The electron affinity and ionisation energy reported here for 12 single layers that contain sulfur are calculated values. I obtained them with PBEsol, as implemented in GPAW, and list them in the table. Before these calculations, I had relaxed all structures with PBE.

| crystal | electron affinity (eV) | ionisation energy (eV) |
|---|---|---|
| HfSnS4 | 6.3 | 6.60 |
| NbMoS4 | 5.9 | 5.97 |
| Nb2WMoS8 | 5.9 | 5.92 |
| ZrSn2S6 | 5.8 | 6.66 |
| Zr2SeS3 | 5.4 | 6.07 |
| SnSeS | 5.3 | 6.23 |
| Zr2Hf2TeSe3S4 | 5.2 | 5.49 |
| Zr2Hf2Te3Se3S2 | 5.0 | 5.19 |
| Hf2TeSeS2 | 4.9 | 4.93 |
| Al3Se2S | 4.0 | 5.95 |
| Ge4Te3S | 3.5 | 4.43 |
| Pb4SO3 | 2.7 | 4.24 |

The ionisation energy and the electron affinity broadly go together in this table. A higher ionisation energy usually comes with a larger electron affinity. This does not hold for SnSeS and Nb2WMoS8. Although SnSeS has the higher ionisation energy (6.23 eV against 5.92 eV), its electron affinity (5.3 eV) is smaller than that of Nb2WMoS8 (5.9 eV).